Computed band gaps of selected crystals that contain molybdenum

Calculations with HSE06 in VASP supplied the band gaps shown below for 6 crystals that contain molybdenum. Before these calculations, the structures were relaxed with PBE. Mean atomic masses are derived from the formulae, not from the calculations.

```
crystal    structure  mean atomic mass (u)  band gap (eV)
Co2WMoO8          P2                 43.80           2.56
Li2TiMoO6       Pmm2                 25.37           2.41
MoSi2         P6_222                 50.71           0.56
NbMoN2         P-3m1                 54.22           0.00
Sr2MoO4       I4/mmm                 47.88           0.00
HfV2MoSe8       Cmmm                 84.01           0.00
```

The band gap and the mean atomic mass broadly move in opposite directions: where the former is larger, the latter is usually lower. Compared with Li2TiMoO6, Co2WMoO8 has the larger band gap (2.56 eV against 2.41 eV) and yet the higher mean atomic mass (43.80 u against 25.37 u). A mean band gap of 1.66 eV is found for the 3 crystals that contain oxygen, and one of 0.19 eV for the remainder.